Crystals of two elements: calculated band gap and effective hole mass

This table collects calculated band gap and effective hole mass for 9 crystals of two elements, obtained with LDA in GPAW 26.7.0. The structures were not relaxed with the method used here but with r2SCAN+D3(BJ). The mean atomic mass is not a result of the calculations but follows from the formula.

```
crystal         band gap (eV)  hole mass (mₑ)  mean atomic mass (u)
BeCl2 (Ibam)            6.119             2.9                    27
BeBr2 (Ibam)            4.940             2.6                    56
SiBr4 (P2_1/c)          3.810             2.5                    70
BeI2 (Ibam)             3.874             2.2                    88
HCl (Cmc2_1)            5.364             1.5                    18
YCl3 (C2/m)             4.232             1.3                    49
HgI (I4/mmm)            1.318             0.5                   164
AlSe (C2/m)             1.103             0.4                    53
GaSe (P6_3mc)           0.728             0.2                    74
```

The largest effective hole mass in the table belongs to BeCl2, at 2.9 mₑ, and the smallest to GaSe, at 0.2 mₑ. In general, the effective hole mass is larger where the band gap is larger. The tendency does not hold for HCl and SiBr4. Although HCl has a larger band gap, 5.364 eV against 3.810 eV, its effective hole mass of 1.5 mₑ is smaller than the 2.5 mₑ of SiBr4. The series BeCl2 2.9 mₑ, BeBr2 2.6 mₑ, BeI2 2.2 mₑ shows an effective hole mass that falls with every step down the group. The mean effective hole mass is 2.6 mₑ for the 3 crystals that contain beryllium and 1.1 mₑ for the others.